We calculated the band gaps of 9 crystals of space group P-3m1 at the HSE06+D3(BJ) level with VASP. The values are listed in the table below. The crystal structures had previously been relaxed with PBE. We note that the mean atomic mass follows from the composition and was not computed.

| crystal | mean atomic mass (u) | band gap (eV) |
|---|---|---|
| CsAu3O2 | 125.97 | 3.020 |
| Ag3Bi2SbS6 | 87.97 | 0.775 |
| BaMg2Sb2 | 85.89 | 1.414 |
| CsAg3O2 | 81.42 | 2.546 |
| Zn2PbN2 | 73.19 | 0.186 |
| SrZn2N2 | 49.28 | 1.506 |
| CaZn2N2 | 39.77 | 1.738 |
| MgZn2N2 | 36.62 | 1.289 |
| CsLi3O2 | 30.95 | 3.309 |

Within this set, the mean atomic mass shows no systematic dependence on the band gap. The mean band gap is 2.958 eV for the 3 crystals that contain oxygen and 1.151 eV for those that do not. Across the table, the band gap is largest for CsLi3O2 (3.309 eV) and smallest for Zn2PbN2 (0.186 eV).